### The band gap, formation energy and maximum zone-centre phonon frequency without LO shift of crystals of space group P-62m that contain selenium

This table collects calculated values of band gap, formation energy and maximum zone-centre phonon frequency without LO shift for 6 crystals of space group P-62m that contain selenium. The calculations used PBEsol as implemented in VASP.

| crystal | band gap (eV) | formation energy (eV/atom) | max. phonon at Γ, no LO shift (cm⁻¹) |
|---|---|---|---|
| K5AgSe3 | 1.040 | -0.83 | 173.0 |
| K5CuSe3 | 0.612 | -0.83 | 196.1 |
| Cs5NaSe3 | 1.194 | -0.96 | 225.6 |
| Rb5NaSe3 | 1.076 | -0.91 | 235.4 |
| K5NaSe3 | 1.160 | -0.91 | 241.5 |
| K5LiSe3 | 1.408 | -0.99 | 397.5 |

On the whole, the crystals with the higher formation energy are those with the smaller band gap. The band gap ranges from 0.612 eV for K5CuSe3 to 1.408 eV for K5LiSe3. In the series K5NaSe3 1.160 eV, Rb5NaSe3 1.076 eV, Cs5NaSe3 1.194 eV, in which one element descends its group, the band gap rises at some steps and falls at others.